Crystals that contain tungsten: densities of states near the Fermi level

This table gives the densities of states near the Fermi level of 6 crystals that contain tungsten. The figures were calculated, using r2SCAN within VASP. The crystal structures had been relaxed beforehand with a different method, rVV10. The mean atomic mass is simply read off from the formula of each crystal, not obtained from the calculations.

<table>
<tr><th>crystal</th><th>structure</th><th>mean atomic mass (u)</th><th>DOS within 0.2 eV of the Fermi level (states/eV per atom)</th></tr>
<tr><td>WBrN</td><td>P-6m2</td><td>92.58</td><td>0.81</td></tr>
<tr><td>PtWSe2S2</td><td>C2/m</td><td>100.16</td><td>0.45</td></tr>
<tr><td>WSnTe2Se2</td><td>P3m1</td><td>119.28</td><td>0.33</td></tr>
<tr><td>ReWTe2Se2</td><td>P3m1</td><td>130.53</td><td>0.31</td></tr>
<tr><td>WSnSe2S2</td><td>P3m1</td><td>87.44</td><td>0.24</td></tr>
<tr><td>ZrWTe2Se2</td><td>P3m1</td><td>114.70</td><td>0.23</td></tr>
</table>

We find no clear pattern linking the mean atomic mass to the density of states near the Fermi level in this set. Of the crystals listed, WBrN has the highest density of states near the Fermi level (0.81 states/eV per atom) and ZrWTe2Se2 the lowest (0.23 states/eV per atom). Of the crystals in the table, 3 contain tellurium. Their density of states near the Fermi level averages 0.29 states/eV per atom, against 0.50 states/eV per atom for the others.

Calculations of this kind do not show whether all of these crystals can actually be made, and some of them exist only on paper.